The table below lists the distance to the site's neighbours, maximum gap near the Fermi level and substitution energy of 11 point defects in crystals that contain gallium, all calculated with PBEsol in VASP.

```
crystal     crystal structure                      defect  mean distance to neighbours (Å)  max. gap near the Fermi level (eV)  substitution energy (eV)
AlGa5N6                    R3   P-doped, cell of 48 atoms                            2.208                                 1.9                     2.405
Al2GaInN4                  Pm  Ge-doped, cell of 32 atoms                            1.887                                 1.5                     1.735
GaAl3N4                    Pm  Mg-doped, cell of 32 atoms                            2.044                                 3.3                     3.293
Ga5In3N8                 P3m1  Al-doped, cell of 48 atoms                            1.934                                 0.2                    -1.676
GaAlP2                   P3m1  Sn-doped, cell of 36 atoms                            2.571                                 1.2                     2.829
GaAlN2                     Cm  Cd-doped, cell of 36 atoms                            2.172                                 2.3                     5.788
ScGaBi2O6                  R3  Cd-doped, cell of 40 atoms                            2.407                                 3.1                     1.737
GaInP2                    R3m  Pb-doped, cell of 32 atoms                            2.622                                 0.2                     1.587
GaIn3O6                    R3  Ge-doped, cell of 40 atoms                            1.955                                 1.1                     1.029
Ga2InN3                P6_3mc  Zn-doped, cell of 36 atoms                            1.992                                 0.6                     0.640
AlGaAg2Se4                I-4  Cd-doped, cell of 32 atoms                            2.607                                 0.6                     1.032
```

- On average, the maximum gap near the Fermi level is 0.7 eV for the 5 crystals that contain indium and 2.1 eV for the rest.
- Crystals with a larger maximum gap near the Fermi level mostly also have a higher substitution energy.
- One case that goes against this is Cd-doped ScGaBi2O6 compared with Sn-doped GaAlP2. With a maximum gap near the Fermi level of 3.1 eV against 1.2 eV, Cd-doped ScGaBi2O6 has the larger maximum gap near the Fermi level, but its substitution energy of 1.737 eV is lower than the 2.829 eV of Sn-doped GaAlP2.

For these neutral defects, the energies assume that atoms are exchanged with the pure elements.